## Calculated elastic constant C44 and density for crystals of space group P3m1 that contain sulfur

Let's start with the table. It holds the elastic constant C44 and density of 14 crystals of space group P3m1 that contain sulfur, all computed with PET-OMat-S+D3(BJ) in UPET.

```
crystal	C44 (GPa)	density (g/cm³)
AlGaIn2Se3S	10.84	4.8
In4SeS3	9.60	4.9
Mo4Te2Se3S3	15.85	6.8
Al4TeSeS2	8.48	3.3
MgZn2SeS2	18.14	3.8
Zn2BeSeS2	33.01	4.2
ZrTiSe2S2	16.64	4.7
Ga4Te3S	8.97	5.2
HfPtS4	11.82	6.9
Hf3SeS5	14.49	6.5
GaIn3Te2S2	8.87	5.2
In2TeS	9.65	5.3
Sn3Se5S	8.31	5.8
ZrHfSnS6	12.48	4.9
```

If you scan the elastic constant C44 column, the top value belongs to Zn2BeSeS2 with 33.01 GPa and the bottom value to Sn3Se5S with 8.31 GPa. Sorting by density tells you little about the elastic constant C44. The two don't follow each other in any obvious way in this set.